### Minimum optical phonon frequency, Poisson's ratio and formation energy of crystals of space group C2/m that contain palladium

The table holds 6 crystals of space group C2/m that contain palladium. It lists their minimum optical phonon frequency, Poisson's ratio and formation energy. UPET 0.3.1 was used to compute these with PET-OMat-S.

| crystal | min. optical phonon at Γ (cm⁻¹) | Poisson's ratio | formation energy (eV/atom) |
|---|---|---|---|
| Li4NiPdAs4 | 75 | 0.304 | -0.4807 |
| In2NiPd | 47 | 0.317 | -0.3280 |
| AgHgPd2 | 84 | 0.368 | -0.0790 |
| FePd3 | 105 | 0.277 | -0.0788 |
| FeNi4Pd2 | 107 | 0.316 | 0.0077 |
| NiPd | 97 | 0.355 | 0.0211 |

- The formation energy mostly grows with the minimum optical phonon frequency. A few crystals may break this pattern.
- An exception: Li4NiPdAs4 has a minimum optical phonon frequency of 75 cm⁻¹, above the 47 cm⁻¹ of In2NiPd. Its formation energy, -0.4807 eV/atom, is lower than the -0.3280 eV/atom of In2NiPd.
- Of all crystals here, NiPd has the highest formation energy. Its value is 0.0211 eV/atom. The lowest formation energy is that of Li4NiPdAs4, at -0.4807 eV/atom.